The following 14 films with (001) faces were calculated with LDA in SIESTA, and the table gives their ionisation energy, band gap and electron affinity. The crystal structures had been relaxed with PBEsol before these calculations.

```
crystal       crystal structure             film  ionisation energy (eV)  band gap (eV)  electron affinity (eV)
SiGeO4(001)             P-42_1m           16.7 Å                    6.48            0.8                     5.6
HfPbO3(001)                Pnma           11.6 Å                    5.55            2.1                     3.5
Al2O3(001)                 C2/m           16.4 Å                    6.97            2.8                     4.1
Al4SiO8(001)               C2/m           14.8 Å                    6.94            2.5                     4.4
KF(001)               rock salt           10.6 Å                    6.17            5.8                     0.3
CrO2(001)              P4_2/mnm            5.8 Å                    6.35            0.5                     5.9
PbTe(001)             rock salt            6.4 Å                    4.70            1.2                     3.6
Ba2PbO4(001)             I4/mmm            6.6 Å                    3.55            1.7                     1.8
Ag2CO3(001)              P2_1/m           14.8 Å                    6.39            0.8                     5.6
MgZnO2(001)            I4_1/amd            4.3 Å                    4.95            1.5                     3.4
SnO2(001)                  Pbcn            5.3 Å                    7.54            0.8                     6.7
YNbO4(001)                 P2/c           10.5 Å                    7.36            3.5                     3.9
MgSiO3(001)                C2/m           16.5 Å                    6.28            2.7                     3.6
SiGe(001)                  C2/c  8.3 Å, H-capped                    5.10            1.4                     3.7
```

In this table the ionisation energy is highest for SnO2(001) and lowest for Ba2PbO4(001), with values of 7.54 eV and 3.55 eV. In general, the electron affinity is larger where the ionisation energy is higher. The relation is a tendency, not a rule. YNbO4(001) and CrO2(001) do not follow this tendency. YNbO4(001) has the higher ionisation energy (7.36 eV against 6.35 eV), but its electron affinity (3.9 eV) is smaller than that of CrO2(001) (5.9 eV). With almost equal ionisation energies, 6.17 eV for KF(001) and 6.28 eV for MgSiO3(001), the two crystals differ clearly in electron affinity, at 0.3 eV and 3.6 eV.